Here are 16 crystals that contain zinc with their transverse speed of sound and mean nearest-neighbour distance. The values come from Stillinger-Weber calculations run in LAMMPS.

| crystal | structure | transverse speed of sound (km/s) | mean nearest-neighbour distance (Å) |
|---|---|---|---|
| Zn2CdHgS4 | P3m1 | 2.49 | 2.3867 |
| ZnCd2HgS4 | Pc | 2.43 | 2.4366 |
| ZnCdTe2 | P-4m2 | 1.85 | 2.6936 |
| Zn3CdTeS3 | P3m1 | 2.84 | 2.4183 |
| Zn3Cd6HgTe8Se2 | C2 | 1.86 | 2.6742 |
| Zn2Cd3HgTe6 | P1 | 1.76 | 2.7008 |
| Zn5TeSeS3 | Imm2 | 2.46 | 2.4137 |
| Zn2CdTeS2 | P3m1 | 2.78 | 2.4487 |
| ZnCd3Se4 | Cm | 2.36 | 2.5392 |
| ZnSe | wurtzite | 2.27 | 2.4547 |
| ZnCdTe2 | P3m1 | 1.88 | 2.6805 |
| ZnHg3TeSe2S | Amm2 | 1.63 | 2.5549 |
| Zn4Te3S | Pmm2 | 2.28 | 2.5044 |
| ZnCdSe2 | Pmc2_1 | 2.31 | 2.4986 |
| ZnSe | zinc blende | 2.26 | 2.4547 |
| Zn5CdSe3S3 | Cm | 2.71 | 2.3948 |

Broadly, the crystals with a larger mean nearest-neighbour distance are the ones with a lower transverse speed of sound, though there are exceptions. ZnCd3Se4 doesn't fit that tendency. Its mean nearest-neighbour distance is larger than that of ZnSe (zinc blende) (2.5392 Å against 2.4547 Å), yet its transverse speed of sound is higher (2.36 km/s against 2.26 km/s).

One caveat: these calculations say nothing about whether every crystal here can be made, and some are purely hypothetical.